### Mean nearest-neighbour distance and maximum zone-centre phonon frequency without LO shift computed for crystals that contain palladium

Calculations with PET-OMat-S in UPET give the mean nearest-neighbour distance and maximum zone-centre phonon frequency without LO shift of the 12 crystals that contain palladium shown in the table.

```
crystal          structure  mean nearest-neighbour distance (Å)  max. phonon at Γ, no LO shift (cm⁻¹)
Fe3Pd4Pt              Pmmm                               2.6802                                   244
ZrPdGe        half-Heusler                               2.6726                                   206
Ti4Pd7Ge6            Im-3m                               2.6241                                   239
Fe3Cu4Pd3Pt2          P2/m                               2.6147                                   222
Fe2NiPd               P3m1                               2.5414                                   284
FeNi4Pd2Pt            P4mm                               2.5355                                   256
CoNi2Pd                R3m                               2.4981                                   279
Fe2Ni8PdPt            P2/m                               2.4968                                   267
Mn2CoNi12Pd         I4/mmm                               2.4936                                   290
Pd8Si5Ge3               Cm                               2.4764                                   347
PdPt3Si3Ge              Pm                               2.4523                                   380
Ni3PdPt2Si2             Pm                               2.3882                                   367
```

The maximum zone-centre phonon frequency without LO shift and the mean nearest-neighbour distance tend to run in opposite directions: where the maximum zone-centre phonon frequency without LO shift is higher, the mean nearest-neighbour distance is usually smaller. Compare Fe3Pd4Pt and Fe3Cu4Pd3Pt2: the maximum zone-centre phonon frequency without LO shift is 244 cm⁻¹ for Fe3Pd4Pt and 222 cm⁻¹ for Fe3Cu4Pd3Pt2, so Fe3Pd4Pt has the higher maximum zone-centre phonon frequency without LO shift. Its mean nearest-neighbour distance, however, is larger: 2.6802 Å against 2.6147 Å. The largest mean nearest-neighbour distance in the table belongs to Fe3Pd4Pt, with 2.6802 Å. The smallest belongs to Ni3PdPt2Si2, with 2.3882 Å.